Transverse speed of sound, formation energy and Young's modulus for a set of crystals that contain zinc

Here are the transverse speed of sound, formation energy and Young's modulus I calculated for 9 crystals that contain zinc, using PBEsol as implemented in VASP.

| crystal | structure | transverse speed of sound (km/s) | formation energy (eV/atom) | Young's modulus (GPa) |
|---|---|---|---|---|
| CsZnBr3 | P6_3/mmc | 1.17 | -1.383 | 17.1 |
| Zn4TeSe3 | Pm-3m | 2.29 | -0.313 | 91.1 |
| ZnPbP2 | P-4m2 | 2.36 | 0.030 | 84.3 |
| Zn3Ni | Cu3Au type | 2.40 | -0.170 | 130.9 |
| Li4Zn4Sb3P | P-43m | 2.61 | -0.365 | 82.3 |
| Mg7ZnSe8 | Cmmm | 3.10 | -1.149 | 106.6 |
| MnZnC2O6 | R-3 | 3.49 | -1.486 | 131.7 |
| Ca3ZnS4 | Pm-3m | 3.59 | -1.702 | 99.5 |
| Mg3ZnF8 | Immm | 3.59 | -3.251 | 121.9 |

Of all the crystals in the table, ZnPbP2 has the highest formation energy, at 0.030 eV/atom, while Mg3ZnF8 has the lowest, at -3.251 eV/atom. The transverse speed of sound and the formation energy broadly run against each other here, so that a higher transverse speed of sound usually comes with a lower formation energy. An example that does not follow the pattern is Zn3Ni, whose transverse speed of sound of 2.40 km/s exceeds the 1.17 km/s of CsZnBr3, while the formation energy of Zn3Ni (-0.170 eV/atom) is higher than that of CsZnBr3 (-1.383 eV/atom).